I ran r2SCAN+rVV10 calculations in VASP 6.6.1 on 17 crystals of four elements to get their band gap and volume per atom. The table gives the results. The mean atomic mass is determined by the formula and is not a computed result.

| crystal | structure | mean atomic mass (u) | band gap (eV) | volume per atom (Å³) |
|---|---|---|---|---|
| Ga2InBN4 | P3m1 | 40 | 1.385 | 10.323 |
| GeBiSb3S7 | P3m1 | 73 | 0.634 | 23.861 |
| SnSb2TeSe3 | P1 | 104 | 0.186 | 28.668 |
| Ge3Sn2Pb4C3 | P3m1 | 110 | 0.000 | 23.231 |
| TaNbPdSe6 | Cm | 95 | 0.000 | 22.316 |
| Y3BiSe2O4 | Amm2 | 70 | 2.176 | 17.605 |
| Si3Ge2Sn3C4 | P3m1 | 53 | 0.000 | 16.887 |
| Ge4SnTe4Se | R3m | 100 | 0.586 | 27.362 |
| Li2ZnSnS4 | Pc | 41 | 2.721 | 21.111 |
| ScBiTe2S | R3m | 108 | 0.911 | 28.696 |
| Na2NbSbO6 | R-3 | 36 | 3.201 | 11.681 |
| GeBiSbTe4 | R-3m | 131 | 0.586 | 31.895 |
| Al2B4PN5 | Cm | 17 | 0.000 | 10.208 |
| InGe2SbS5 | R3m | 60 | 0.000 | 22.518 |
| Hf2Nb2MoC5 | R-3m | 70 | 0.000 | 11.455 |
| AlB2PN2 | Cm | 18 | 1.728 | 13.332 |
| MgSnTeS | R3m | 76 | 0.245 | 25.456 |

On the whole, the volume per atom is larger where the mean atomic mass is higher. Hf2Nb2MoC5 does not fit this: its mean atomic mass is higher than that of Li2ZnSnS4 (70 u against 41 u), yet its volume per atom is smaller (11.455 Å³ against 21.111 Å³). Ge3Sn2Pb4C3 and Ge4SnTe4Se likewise break the pattern. Of the two, Ge3Sn2Pb4C3 has the higher mean atomic mass, 110 u against 100 u for Ge4SnTe4Se. Even so, the volume per atom I obtained for Ge3Sn2Pb4C3, 23.231 Å³, is smaller than the 27.362 Å³ of Ge4SnTe4Se.